# Crystals that contain lanthanum: mean nearest-neighbour distance and band gap

Mean nearest-neighbour distance and band gap, calculated with r2SCAN in VASP, for 15 crystals that contain lanthanum. Values are below.

| crystal | mean nearest-neighbour distance (Å) | band gap (eV) |
|---|---|---|
| CaLaAlO4 (I4mm) | 2.06 | 3.5 |
| LaMgAlO4 (Aem2) | 1.90 | 3.2 |
| LaHfNO2 (Imma) | 2.15 | 2.7 |
| LaMgScO4 (P4/nmm) | 2.03 | 2.6 |
| CsLaTi2O6 (P4/mmm) | 2.14 | 2.0 |
| CsLaTaFeO6 (F-43m) | 2.18 | 1.1 |
| LaAlInN3 (P3m1) | 2.28 | 0.9 |
| LaSc2AlN4 (I-4m2) | 2.17 | 0.2 |
| La3Ni2B2N3 (I4/mmm) | 2.04 | 0.0 |
| La2Mg3Cd5 (Amm2) | 2.93 | 0.0 |
| LaRh2As2 (P4/nmm) | 2.64 | 0.0 |
| LaGa3Cu (I4mm) | 2.58 | 0.0 |
| LaAl2Ge2 (P-3m1) | 2.67 | 0.0 |
| La2In8Co (P4/mmm) | 3.05 | 0.0 |
| LaZnHg2 (Heusler) | 3.15 | 0.0 |

As mean nearest-neighbour distance goes up, band gap mostly goes down. A few rows do not fit. CsLaTaFeO6 and La3Ni2B2N3 go against this. Mean nearest-neighbour distance: 2.18 Å for CsLaTaFeO6, 2.04 Å for La3Ni2B2N3. Band gap: 1.1 eV for CsLaTaFeO6, 0.0 eV for La3Ni2B2N3. So CsLaTaFeO6 has the larger mean nearest-neighbour distance but the larger band gap.

The mean nearest-neighbour distance of LaZnHg2 is the largest here, 3.15 Å. That of LaMgAlO4 is the smallest, 1.90 Å. Mean nearest-neighbour distance is almost equal for CaLaAlO4 and La3Ni2B2N3, at 2.06 Å and 2.04 Å. But band gap is 3.5 eV for CaLaAlO4 and 0.0 eV for La3Ni2B2N3.